Using VASP with r2SCAN+rVV10, I calculated the volumes per atom of 16 crystals of space group P-6m2, and these are the values. Only the mean atomic mass is not a calculated quantity here, since it follows from the formula.

```
crystal,volume per atom (Å³),mean atomic mass (u)
TiPBr,23.06,52.91
GaInS2,23.83,62.17
InN,15.52,64.41
WMoS4,18.11,68.01
TiNb,17.75,70.39
GaSe,24.65,74.35
MgSnSe2,32.69,75.24
ZrMoSe4,23.04,83.84
Ge3Sn,25.62,84.15
MoTeS,21.58,85.20
CdGeSe2,30.82,85.75
In2IN,28.01,92.64
ScPbAsBr2,38.27,97.38
GaTe,30.27,98.66
GaInTe2,33.23,109.94
ReMoTe4,25.97,132.09
```

At the top of the range in volume per atom is ScPbAsBr2 with 38.27 Å³, at the bottom InN with 15.52 Å³. As a tendency, I see a higher mean atomic mass in the crystals whose volume per atom is larger. This does not hold for TiPBr and TiNb. With 23.06 Å³ against 17.75 Å³, TiPBr has the larger volume per atom, yet its mean atomic mass is lower: 52.91 u against 70.39 u. For the 3 crystals that contain sulfur, the volume per atom averages 21.17 Å³, while the others average 26.84 Å³.